Mean nearest-neighbour distance and density for a set of crystals with the rock-salt structure

Below you will find 7 crystals with the rock-salt structure, together with their mean nearest-neighbour distance and density. These numbers were calculated using MACE 0.3.16 and MACE-MPA-0+D3(BJ). Bear in mind that the mean atomic mass needs no calculation of this kind, since it comes straight from the formula.

| crystal | mean atomic mass (u) | mean nearest-neighbour distance (Å) | density (g/cm³) |
|---|---|---|---|
| CdS | 72.23 | 2.7166 | 5.98 |
| AgCl | 71.66 | 2.7630 | 5.64 |
| ZnS | 48.72 | 2.5112 | 5.11 |
| SrTe | 107.61 | 3.3108 | 4.92 |
| SrSe | 83.30 | 3.1098 | 4.60 |
| CaO | 28.04 | 2.3926 | 3.40 |
| RbBr | 82.69 | 3.4318 | 3.40 |

- In most cases, a crystal whose mean atomic mass is higher also has a larger mean nearest-neighbour distance.
- Compared with AgCl, CdS has the higher mean atomic mass (72.23 u against 71.66 u), yet its mean nearest-neighbour distance of 2.7166 Å is smaller than the 2.7630 Å of AgCl.
- Of the crystals in the table, RbBr has the largest mean nearest-neighbour distance, at 3.4318 Å, and CaO has the smallest, at 2.3926 Å.